Computed maximum gap near the Fermi level and substitution energy of point defects in crystals that contain sulfur

Computed values of the maximum gap near the Fermi level and substitution energy are given for 10 point defects in crystals that contain sulfur. We used PBE+D3(BJ) within VASP.

\begin{tabular}{lrrrr}
\hline
crystal & crystal structure & defect & max. gap near the Fermi level (eV) & substitution energy (eV) \\
\hline
Ga4Se3S & P3m1 & Fe-doped, cell of 48 atoms & 0.2 & 1.6 \\
WSeS & P-6m2 & P-doped, cell of 24 atoms & 0.6 & 1.6 \\
SnS2 & P6\_3mc & As-doped, cell of 24 atoms & 0.4 & 2.0 \\
WS2 & R3m & Cl-doped, cell of 48 atoms & 0.9 & 1.8 \\
Sn2SeS3 & P3m1 & Ge-doped, cell of 24 atoms & 0.4 & 0.7 \\
ZrHf3SeS7 & Cm & Y-doped, cell of 24 atoms & 0.5 & 0.4 \\
HfS2 & CdI2 type & I-doped, +1.6\% biaxial strain in the (0001) plane, cell of 27 atoms & 1.1 & 0.8 \\
Hf2Sn2Se3S5 & Cm & As-doped, cell of 24 atoms & 0.2 & 2.7 \\
Sb2S3 & R-3m & As-doped, −0.5\% biaxial strain in the (0001) plane, cell of 35 atoms & 0.3 & 1.3 \\
Ga2CS & R3m & Sb-doped, cell of 28 atoms & 1.1 & 3.1 \\
\hline
\end{tabular}

Sb-doped Ga2CS has the highest substitution energy in the table, at 3.1 eV. Y-doped ZrHf3SeS7 has the lowest, at 0.4 eV. The substitution energy and the maximum gap near the Fermi level show no clear relation in this table.

The defects are neutral. Their energies refer to atoms exchanged with the pure elements.